The table below lists the substitution energy, change in volume per atom, distance to the site's neighbours and density of states near the Fermi level of 6 point defects in crystals that contain bismuth, calculated with HSE06 in the unnamed plane-wave code.

```
crystal    crystal structure                      defect  substitution energy (eV)  change in volume (%)  mean distance to neighbours (Å)  DOS within 0.4 eV of the Fermi level (states/eV per atom)
Sc2BiP              P6_3/mmc  As-doped, cell of 32 atoms                     -1.25                  -1.4                           2.8213                                                      0.245
Cu3BiSe4               I-42m   W-doped, cell of 32 atoms                     -0.05                  -0.9                           2.3489                                                      0.201
Ag4SnBi                F-43m  Sb-doped, cell of 24 atoms                      0.22                  -0.6                           3.3282                                                      0.302
Hf4BiAsP2              P-6m2  Ti-doped, cell of 32 atoms                      0.22                  -0.8                           2.4671                                                      0.217
La2BiO2               I4/mmm  Sn-doped, cell of 25 atoms                      0.74                   0.3                           3.9373                                                      0.164
Pd9Sn2Bi              P4/mmm  Pb-doped, cell of 24 atoms                      0.79                   0.9                           2.8630                                                      0.266
```

At 0.9 %, Pb-doped Pd9Sn2Bi has the largest change in volume per atom in the table, and As-doped Sc2BiP, at -1.4 %, has the smallest. There is a general tendency for the substitution energy to be higher when the change in volume per atom is larger. All defects considered are neutral. Their energies are given for atoms exchanged with the pure elements.